**A table of formation energy, effective hole mass, lattice parameter a and effective electron mass for crystals of space group P-6m2 that contain selenium**

The table below lists the formation energy, effective hole mass, lattice parameter a and effective electron mass of 7 crystals of space group P-6m2 that contain selenium, all calculated with r2SCAN+D3(BJ) in the unnamed code.

```
crystal    formation energy (eV/atom)  hole mass (mₑ)   a (Å)  electron mass (mₑ)
WMoSe2S2                      −0.8303             0.8  3.2326               0.589
WMoTe2Se2                     −0.3878             0.6  3.4151               0.640
Ga2TeSe                       −0.5192             0.2  3.9222               0.132
GaInTeSe                      −0.5418             0.2  4.0466               0.122
MoTeSe                        −0.4956             1.0  3.4134               0.646
WTeSe                         −0.3179             0.6  3.4089               0.435
Ga4Te3Se                      −0.4617             0.2  3.9980               0.164
```

The lattice parameter a ranges from 3.2326 Å for WMoSe2S2 up to 4.0466 Å for GaInTeSe. There is a tendency here: the larger the effective hole mass, the smaller the lattice parameter a. It does not hold for every pair. Not every pair follows this. The lattice parameter a of MoTeSe (3.4134 Å) is larger than that of WMoSe2S2 (3.2326 Å), even though MoTeSe has a larger effective hole mass, 1.0 mₑ against 0.8 mₑ. The mean lattice parameter a is 3.9889 Å for the 3 crystals that contain gallium, and 3.3675 Å for those that do not.